We ran PET-OMAD-S calculations in UPET for 9 crystals that contain tin. The table shows the resulting elastic constant C44 and bulk modulus.

\begin{tabular}{lrr}
\hline
crystal & C44 (GPa) & bulk modulus (GPa) \\
\hline
SiGe3Sn2N8 (R-3m) & 114.2 & 214 \\
LiMgRhSn (F-43m) & 70.9 & 92 \\
GeSn4C3 (P-4m2) & 63.3 & 99 \\
LiAgPtSn (F-43m) & 55.0 & 107 \\
Si7Ge8Sn (P-4m2) & 49.1 & 72 \\
Si6SnC (R3m) & 45.0 & 95 \\
SiSn (P6\_3/mmc) & 26.0 & 57 \\
Ge4SnPb (P3m1) & 19.8 & 48 \\
Si2Sn3Pb3 (P3m1) & 12.8 & 40 \\
\hline
\end{tabular}

As a rule, a higher bulk modulus comes with a higher elastic constant C44. There may be exceptions. The trend is not strict. For LiAgPtSn the bulk modulus is 107 GPa, for LiMgRhSn it is 92 GPa. So LiAgPtSn has the higher bulk modulus. But the elastic constant C44 of LiAgPtSn (55.0 GPa) is lower than that of LiMgRhSn (70.9 GPa). SiGe3Sn2N8 has the highest bulk modulus in the table, with 214 GPa. Si2Sn3Pb3 has the lowest bulk modulus, with 40 GPa.